**Electron affinity, band gap and ionisation energy of films that contain sulfur**

The table lists the electron affinity, band gap and ionisation energy of 8 films that contain sulfur. All values were calculated with AM05 in SIESTA. Structure relaxation was done with r2SCAN prior to the calculations listed here.

| crystal | crystal structure | film | electron affinity (eV) | band gap (eV) | ionisation energy (eV) |
|---|---|---|---|---|---|
| SrS(001) | rock salt | 12.0 Å | 1.606 | 2.57 | 4.2 |
| Lu2S3(0001) | R-3c | 6.0 Å | 2.446 | 1.96 | 4.4 |
| CdPbTeS(11-20) | R3m | 8.4 Å | 3.586 | 1.24 | 4.8 |
| Zn2Cd3Se2S3(11-20) | R3m | 8.1 Å | 3.921 | 1.95 | 5.9 |
| Cd5SeS4(11-20) | R3m | 8.3 Å | 3.963 | 1.84 | 5.8 |
| Zn3SO2(110) | Cmc2_1 | 10.2 Å | 4.375 | 1.92 | 6.3 |
| Cd4TeS3(11-20) | R-3m | 7.8 Å | 4.611 | 0.37 | 5.0 |
| AlGaS3(001) | C2/m | 13.5 Å | 4.700 | 1.52 | 6.2 |

The band gap is largest for SrS(001) and smallest for Cd4TeS3(11-20). The values are 2.57 eV and 0.37 eV. As a rule of thumb, a larger band gap comes with a smaller electron affinity in this table. Some crystals do not follow it. One exception is Zn3SO2(110). It has a larger band gap than CdPbTeS(11-20) (1.92 eV against 1.24 eV), but its electron affinity is larger (4.375 eV against 3.586 eV). 4 crystals in the table contain cadmium. Their mean band gap is 1.35 eV, against 1.99 eV for the rest.